A worked example: electron affinity and minimum direct gap in single layers

We calculated the electron affinity and minimum direct gap of 7 single layers with rVV10, running the calculations in VASP. The table gathers the results. The geometry of each crystal comes from an earlier relaxation with PBEsol, a separate method.

```
crystal  electron affinity (eV)  minimum direct gap (eV)
As4Se5S                     4.6                     1.13
PtSnSe4                     4.7                     1.25
Sb4Se5S                     4.9                     0.87
Bi4Se5S                     5.2                     1.25
PtO2                        5.3                     2.22
SnO2                        5.8                     3.28
In4Se5S                     5.8                     0.40
```

If you look for a link between electron affinity and minimum direct gap here, you will not find a clear one.